# Table of films that contain nitrogen with work function and surface energy

We calculate work function and surface energy for 13 films that contain nitrogen with PBEsol, running VASP, and list the results below.

```json
[
  {"crystal": "HfTiCN(11-20)", "crystal structure": "R3m", "film": "6.3 Å", "work function (eV)": 3.5, "surface energy (J/m²)": 3.368},
  {"crystal": "ZrTiNbN3(110)", "crystal structure": "I4mm", "film": "6.6 Å", "work function (eV)": 2.7, "surface energy (J/m²)": 1.466},
  {"crystal": "Ti3Nb2N5(110)", "crystal structure": "I4/mmm", "film": "8.6 Å", "work function (eV)": 3.0, "surface energy (J/m²)": 1.385},
  {"crystal": "Ta2N(110)", "crystal structure": "I4_1/amd", "film": "4.6 Å", "work function (eV)": 3.9, "surface energy (J/m²)": 3.201},
  {"crystal": "Nb2CN(010)", "crystal structure": "Pmmn", "film": "8.8 Å", "work function (eV)": 3.4, "surface energy (J/m²)": 1.569},
  {"crystal": "PrN(001)", "crystal structure": "rock salt", "film": "5.0 Å", "work function (eV)": 1.9, "surface energy (J/m²)": 0.824},
  {"crystal": "ZrHf3N4(010)", "crystal structure": "C2/m", "film": "8.0 Å", "work function (eV)": 3.5, "surface energy (J/m²)": 3.059},
  {"crystal": "Zr4CN3(010)", "crystal structure": "C2/m", "film": "6.4 Å", "work function (eV)": 3.6, "surface energy (J/m²)": 2.878},
  {"crystal": "ZrTi3N4(010)", "crystal structure": "C2/m", "film": "7.6 Å", "work function (eV)": 2.9, "surface energy (J/m²)": 2.935},
  {"crystal": "ZrHfN2(010)", "crystal structure": "Pmmn", "film": "9.0 Å", "work function (eV)": 2.2, "surface energy (J/m²)": 1.747},
  {"crystal": "ZrTi2N3(010)", "crystal structure": "Immm", "film": "6.5 Å", "work function (eV)": 2.7, "surface energy (J/m²)": 1.460},
  {"crystal": "CaN2(100)", "crystal structure": "I4/mmm", "film": "5.3 Å", "work function (eV)": 2.6, "surface energy (J/m²)": 0.670},
  {"crystal": "VMoN2(10-10)", "crystal structure": "P-3m1", "film": "9.6 Å", "work function (eV)": 4.4, "surface energy (J/m²)": 2.370}
]
```

The surface energy is highest for HfTiCN(11-20) (3.368 J/m²) and lowest for CaN2(100) (0.670 J/m²). We see a general tendency for a higher surface energy to go with a larger work function. Not every pair follows the pattern. For ZrHfN2(010) and Ti3Nb2N5(110), the surface energies are 1.747 J/m² and 1.385 J/m², so ZrHfN2(010) has the higher surface energy, yet the work functions are 2.2 eV and 3.0 eV, and the work function of ZrHfN2(010) is the smaller one. Averaged over the 3 crystals that contain hafnium, the surface energy is 2.725 J/m², against 1.876 J/m² for the rest.